Calculated values of surface energy, minimum direct gap and electron affinity follow for 8 films that contain tin. Method: PBEsol. Program: VASP 6.6.1.

| crystal | crystal structure | film | surface energy (J/m²) | minimum direct gap (eV) | electron affinity (eV) |
|---|---|---|---|---|---|
| Cs2SnF6(11-20) | P-3m1 | 12.6 Å | 0.26 | 5.17 | 2.78 |
| BaSnS2(010) | P2_1/c | 18.0 Å | 0.24 | 1.76 | 2.07 |
| HfSnS4(110) | Imma | 10.3 Å | 0.42 | 1.14 | 5.09 |
| SnS(110) | Pnma | 5.6 Å | 0.48 | 1.07 | 4.33 |
| GeSn4Te2S3(010) | R3m | 8.3 Å | 0.25 | 0.94 | 3.84 |
| Si6SnC(11-20) | R3m | 3.7 Å | 0.92 | 0.56 | 4.55 |
| TiSnS4(110) | Imma | 12.5 Å | 0.33 | 0.52 | 5.57 |
| Sn2Pb3Te3Se2(010) | Imm2 | 9.4 Å | 0.25 | 0.52 | 3.86 |

TiSnS4(110) has the largest electron affinity in the table, at 5.57 eV, and BaSnS2(010) the smallest, at 2.07 eV. The tendency is for the electron affinity to be larger in crystals whose surface energy is higher. One exception: SnS(110) has a higher surface energy than TiSnS4(110), 0.48 J/m² against 0.33 J/m², but a smaller electron affinity, 4.33 eV against 5.57 eV.